Calculated minimum direct gap and electron affinity for films that contain lithium

This record gives calculated minimum direct gap and electron affinity for 9 films that contain lithium. The calculations were run in VASP 6.6.1 with LAK. Before these calculations, all structures were relaxed with PBEsol.

```
crystal	crystal structure	film	minimum direct gap (eV)	electron affinity (eV)
Li2ZrF6(10-10)	P-31m	8.6 Å	7.581	1.815
LiCl(001)	rock salt	7.7 Å	6.768	0.808
Li3ICl2(110)	I4/mmm	13.7 Å	5.601	1.058
LiI(001)	rock salt	8.9 Å	5.236	1.171
LiAlO2(001)	P4_12_12	4.7 Å	4.021	2.413
LiAg2BrCl2(11-20)	P3m1	5.8 Å	2.694	4.026
Li4PCl(11-20)	R-3m	10.5 Å	1.663	2.622
Li4NF(001)	I4_1/a	7.4 Å	1.048	1.669
LiCoO2(11-20)	R-3m	5.6 Å	0.721	4.265
```

A larger electron affinity mostly went together with a smaller minimum direct gap. Against the tendency, Li2ZrF6(10-10) shows a larger electron affinity than Li3ICl2(110) (1.815 eV vs. 1.058 eV), while its minimum direct gap is larger (7.581 eV vs. 5.601 eV). The minimum direct gap ranged from 0.721 eV for LiCoO2(11-20) to 7.581 eV for Li2ZrF6(10-10).